### Crystals of space group I-4: density and band gap

The table lists the density and band gap of 8 crystals of space group I-4. All values were calculated with vdW-DF-C09 in SIESTA 5.4.2. Whether every crystal listed here can be made is not shown by these calculations. Some are known only on paper.

\begin{tabular}{lrr}
\hline
crystal & density (g/cm³) & band gap (eV) \\
\hline
Ca2TiGeN4 & 3.910 & 2.7 \\
GaIn4P5 & 4.564 & 0.7 \\
AlGaSe5 & 4.828 & 1.6 \\
AlGaCu2Se4 & 5.058 & 0.6 \\
LiIn2AgTe4 & 5.313 & 0.8 \\
GaIn4As5 & 5.422 & 0.0 \\
GaIn4Sb5 & 5.551 & 0.0 \\
GaIn4N5 & 6.648 & 0.0 \\
\hline
\end{tabular}

The band gap generally decreases with increasing density. This holds for most, though not necessarily all, of the crystals. The trend does not hold for AlGaSe5 and GaIn4P5. AlGaSe5 has a higher density than GaIn4P5 (4.828 g/cm³ and 4.564 g/cm³). Its band gap of 1.6 eV is still larger than the 0.7 eV of GaIn4P5. Splitting the table helps here. The 5 crystals that contain indium average 0.3 eV in band gap, and the rest average 1.6 eV.